**Crystals of three elements: effective hole mass, effective electron mass and minimum direct gap**

We calculated the effective hole mass, effective electron mass and minimum direct gap of 9 crystals of three elements with LDA+SOC, using GPAW 26.7.0, and the results are listed below. The geometries come from an earlier relaxation with PBEsol.

| crystal | hole mass (mₑ) | electron mass (mₑ) | minimum direct gap (eV) |
|---|---|---|---|
| Ga3AsP2 (P3m1) | 0.151 | 0.080 | 1.0 |
| Mg3Te2S (P3m1) | 0.360 | 0.202 | 1.2 |
| LiInO2 (I4_1/amd) | 1.000 | 0.293 | 2.5 |
| Al4As3P (Amm2) | 0.241 | 0.300 | 1.2 |
| RbAu3Se2 (P-3m1) | 0.361 | 0.303 | 1.3 |
| AlGa2P3 (P3m1) | 0.249 | 0.356 | 1.8 |
| Ga2BP3 (P3m1) | 0.239 | 0.377 | 0.9 |
| TiSnS4 (I-4) | 0.755 | 0.641 | 1.1 |
| ZrTiS4 (I-4) | 2.009 | 1.117 | 1.8 |

Among these crystals, ZrTiS4 has the largest effective hole mass (2.009 mₑ) and Ga3AsP2 the smallest (0.151 mₑ). If you compare pairs of crystals, the one with the larger effective hole mass mostly also has the larger minimum direct gap.

Compare TiSnS4 with AlGa2P3: TiSnS4 has a larger effective hole mass (0.755 mₑ versus 0.249 mₑ), and still its minimum direct gap of 1.1 eV is smaller than the 1.8 eV of AlGa2P3. Averaged over the 4 crystals that contain phosphorus, the effective hole mass is 0.220 mₑ, compared with 0.897 mₑ for the rest.